Here we list 10 crystals that contain tungsten together with their densities of states near the Fermi level. The values are results of PBE calculations that we run in SIESTA 5.4.2. We relax the crystal structures with r2SCAN before these calculations. The formula gives the mean atomic mass, so no calculation enters it.

| crystal | structure | DOS within 0.2 eV of the Fermi level (states/eV per atom) | mean atomic mass (u) |
|---|---|---|---|
| NbWPC | Pmma | 0.50 | 79.93 |
| WP2 | Cmc2_1 | 0.18 | 81.93 |
| NbW2Mo3 | Cmm2 | 0.49 | 124.74 |
| Ta2NbWMo2 | Cmm2 | 0.69 | 138.42 |
| NbWAsC | Pmma | 0.54 | 90.92 |
| WP2 | C2/m | 0.29 | 81.93 |
| HfW2MoN4 | P-3m1 | 0.35 | 87.27 |
| TaNbW2 | P2/m | 0.71 | 160.38 |
| WSiN2 | P3m1 | 0.09 | 59.98 |
| K2ZrWO6 | P4/mmm | 0.09 | 44.93 |

The 5 crystals that contain niobium have a mean density of states near the Fermi level of 0.59 states/eV per atom, the others one of 0.20 states/eV per atom. Most crystals that have a higher density of states near the Fermi level also show a higher mean atomic mass. One departure is seen for NbWPC, whose density of states near the Fermi level of 0.50 states/eV per atom is higher than the 0.35 states/eV per atom of HfW2MoN4, while its mean atomic mass of 79.93 u is lower than the 87.27 u of HfW2MoN4.